**Results for crystals that contain nitrogen: mean nearest-neighbour distance, maximum zone-centre phonon frequency without LO shift and density**

For 12 crystals that contain nitrogen, the mean nearest-neighbour distance, maximum zone-centre phonon frequency without LO shift and density were calculated with PET-OMat-S+D3(BJ) using UPET. The results are collected in the following table. Unlike the other columns, the mean atomic mass is derived from the formula alone and not from the calculations.

```
crystal     structure  mean atomic mass (u)  mean nearest-neighbour distance (Å)  max. phonon at Γ, no LO shift (cm⁻¹)  density (g/cm³)
YSc3InN5           Cm                    41                                2.233                                596.29            5.577
TaNbN2             C2                    75                                2.207                                595.78           11.602
YScInN3          Imm2                    48                                2.292                                537.66            6.285
ZnSiN2            R3m                    30                                1.781                               1011.51            4.808
ScN       zinc blende                    29                                2.103                                499.51            3.418
GaIn2N3          Immm                    57                                2.215                                535.03            8.046
Y2ScAlN4         C2/m                    38                                2.241                                621.76            5.246
Y2In3N5          R-3m                    59                                2.372                                565.20            7.359
Y2ScAlN4          R3m                    38                                2.268                                641.57            5.281
YScGa2N4         P4mm                    41                                2.043                                744.82            5.960
ZnHgNCl          P3m1                    79                                2.140                                558.27            6.234
GaN          wurtzite                    42                                1.954                                684.01            6.037
```

The highest density in the table belongs to TaNbN2 (11.602 g/cm³), whereas the lowest density is found for ScN (3.418 g/cm³). Crystals with a higher density tend to have a higher mean atomic mass as well, although the relation is not strict. The trend does not hold for all pairs. The density of GaIn2N3 is higher than that of ZnHgNCl (8.046 g/cm³ against 6.234 g/cm³), but its mean atomic mass is lower (57 u against 79 u). Although the atoms of ZnHgNCl are heavier than those of GaIn2N3, ZnHgNCl has the lower density. This follows entirely from the volume per atom, which is 21.00 Å³ for ZnHgNCl and 11.74 Å³ for GaIn2N3. Averaged over the 6 crystals that contain scandium, the density is 5.295 g/cm³. The average for the other crystals is 7.348 g/cm³. The crystals YScInN3 and ZnHgNCl have nearly the same density (6.285 g/cm³ and 6.234 g/cm³) but clearly different values of mean atomic mass (48 u and 79 u).